Table of films with (11-20) faces that contain bromine with their surface energy and mean nearest-neighbour distance

The table below lists the surface energy and mean nearest-neighbour distance of 6 films with (11-20) faces that contain bromine, all calculated with MACE-MPA-0 in MACE.

```
crystal            crystal structure    film  surface energy (J/m²)  mean nearest-neighbour distance (Å)
RbPb2AsBr2(11-20)              P-6m2   6.4 Å                  0.280                                 3.14
CsIBr2(11-20)                   R-3m  16.1 Å                  0.076                                 3.00
Cd2AsBr(11-20)                  P3m1   4.2 Å                  0.209                                 2.81
Na3BrCl2(11-20)                P-6m2   6.0 Å                  0.289                                 2.73
Ca2BrN(11-20)                   R-3m   3.7 Å                  0.574                                 2.43
Ti2BrN(11-20)                  P-6m2   9.3 Å                  0.393                                 2.20
```

At the top end for surface energy is Ca2BrN(11-20) with 0.574 J/m². At the bottom is CsIBr2(11-20) with 0.076 J/m². There is a general tendency for the mean nearest-neighbour distance to be smaller where the surface energy is higher, with some exceptions. RbPb2AsBr2(11-20) doesn't fit that tendency. Its surface energy is higher than that of CsIBr2(11-20) (0.280 J/m² against 0.076 J/m²), yet its mean nearest-neighbour distance is larger (3.14 Å against 3.00 Å).